# Calculated Poisson's ratio and Debye temperature for crystals that contain aluminium

Calculated with LDA in GPAW: Poisson's ratio and Debye temperature of 13 crystals that contain aluminium. No calculation went into the mean atomic mass. It is taken from the formula.

```
crystal	structure	Poisson's ratio	mean atomic mass (u)	elastic Debye temperature (K)
AlGa2InS6	R3	0.339	47	367.6
TiAlNi2	Heusler	0.333	48	485.7
AlRh	CsCl type	0.305	65	488.9
HfAlAu	half-Heusler	0.302	134	297.2
MnCrAl2	Heusler	0.299	40	549.3
Al4CoOs3	Im-3m	0.289	92	452.5
AlGaIn2Sb2As2	Pmm2	0.288	90	252.5
Al2AsP	R3m	0.274	40	449.4
Al2GaAs2P	I-4m2	0.269	51	400.4
AlGaSbP	Pmm2	0.268	62	344.0
Ba2NbAlO6	Fm-3m	0.249	49	590.3
TiAl2B6	R-3m	0.222	19	1047.7
LiAlSi	half-Heusler	0.176	21	674.0
```

Of all entries, TiAl2B6 shows the highest Debye temperature (1047.7 K) and AlGaIn2Sb2As2 the lowest (252.5 K). Crystals with a higher mean atomic mass mostly have a lower Debye temperature. The tendency does not always hold. For AlRh, the mean atomic mass is higher than for AlGa2InS6 (65 u against 47 u), and still its Debye temperature is higher (488.9 K against 367.6 K). Likewise, Ba2NbAlO6 does not follow the rule when set against Al2AsP. Its mean atomic mass is higher (49 u against 40 u), but its Debye temperature is higher (590.3 K against 449.4 K). Mean Debye temperature: 341.1 K for the 4 crystals that contain gallium, 559.4 K for the others. Not all of these crystals need be possible to make, and such calculations do not settle it. Some exist only on paper.